Calculated volume per atom and density for crystals that contain copper

In the following table, 10 crystals that contain copper are compared by their volume per atom and density. These values come from calculations with PET-OMat-S in UPET.

```
crystal      structure  volume per atom (Å³)  density (g/cm³)
LiGa2CuS4          I-4                19.622              3.6
CuPSe             Pnma                19.790              4.9
CuAg2Br2Cl        P3m1                21.996              6.0
Cu2AuI3           P3m1                30.006              6.5
AlNiCu              Cm                12.219              6.8
Al4Ni3Cu2Ir       P3m1                13.917              7.2
Al4NiCu2Pt        Pmmm                13.352              7.6
InCu6Sn          Fm-3m                14.400              8.9
NiCu              P2/m                11.196              9.1
AlNiCuW           P4mm                13.001             10.6
```

In most cases, a crystal with a higher density has a smaller volume per atom. Cu2AuI3 and LiGa2CuS4 go against this tendency. Cu2AuI3 has the higher density of the two (6.5 g/cm³ against 3.6 g/cm³), but its volume per atom (30.006 Å³) is larger than that of LiGa2CuS4 (19.622 Å³). For Cu2AuI3 the average atomic mass is 117.46 u, compared with 42.27 u for LiGa2CuS4. Because density equals the mean atomic mass divided by the volume per atom, this higher mass is why Cu2AuI3 is the denser crystal despite its larger volume per atom. Of the crystals in the table, AlNiCuW has the highest density, at 10.6 g/cm³, and LiGa2CuS4 has the lowest density, at 3.6 g/cm³. For the crystals that contain nickel, 5 in total, the mean density is 8.3 g/cm³. For the rest it is 6.0 g/cm³.